Below are the calculated volume per atom and formation energy of 17 crystals of space group P4/mmm. All values were obtained with PBEsol in VASP 6.6.1.

\begin{tabular}{lrr}
\hline
crystal & volume per atom (Å³) & formation energy (eV/atom) \\
\hline
CaMgF4 & 11.64 & -3.656 \\
NbOF2 & 15.83 & -2.814 \\
LuTaPb2O6 & 14.15 & -2.311 \\
RbLaSn2S6 & 24.59 & -0.903 \\
NaSc2AgTe4 & 25.57 & -0.822 \\
MgSnTeS & 24.96 & -0.612 \\
KSn2PCl6 & 29.85 & -0.590 \\
Al6Cu3PtRu2 & 13.27 & -0.539 \\
SnPbSe2 & 27.45 & -0.488 \\
Ta3Pt5W2 & 15.57 & -0.464 \\
Lu2Al8Co & 17.02 & -0.453 \\
CaIn2Sn & 25.26 & -0.407 \\
Ga2Pt8Te & 16.00 & -0.335 \\
TaVRu2 & 14.31 & -0.267 \\
BaSrAl8 & 22.39 & -0.229 \\
MnNi6Sn & 11.60 & -0.143 \\
In4NiAg & 21.15 & -0.094 \\
\hline
\end{tabular}

Sorting by the volume per atom does not bring the formation energy into any recognizable order.